Calculated maximum atomic spin moment and work function of films with (110) faces that contain silicon

The maximum atomic spin moment and work function shown below were not measured but calculated, with PBEsol in Quantum ESPRESSO, for 7 films with (110) faces that contain silicon.

\begin{tabular}{lrrrr}
\hline
crystal & crystal structure & film & max. spin moment of an atom (μB) & work function (eV) \\
\hline
CoCuSi(110) & – & 8 Å, Cu at the surface & 0.510 & 4.73 \\
Co5W4Si6(110) & – & 9 Å, W at the surface & 0.103 & 5.11 \\
HfCoSi(110) & half-Heusler & 6.1 Å & 0.000 & 4.10 \\
Fe3Si(110) & Fm-3m & 3.9 Å & 2.648 & 4.85 \\
Mn2RuSi(110) & F-43m & 4.0 Å & 3.213 & 4.67 \\
CoSi(110) & CsCl type & 11.7 Å & 0.589 & 4.93 \\
MnFeCoSi(110) & – & 8 Å, Fe at the surface & 2.818 & 4.86 \\
\hline
\end{tabular}

If we sort the table by work function, Co5W4Si6(110) comes out on top with 5.11 eV, and HfCoSi(110) sits at the bottom with 4.10 eV. Knowing the maximum atomic spin moment of a crystal in this table does not tell us much about its work function, since the two show no clear relation here.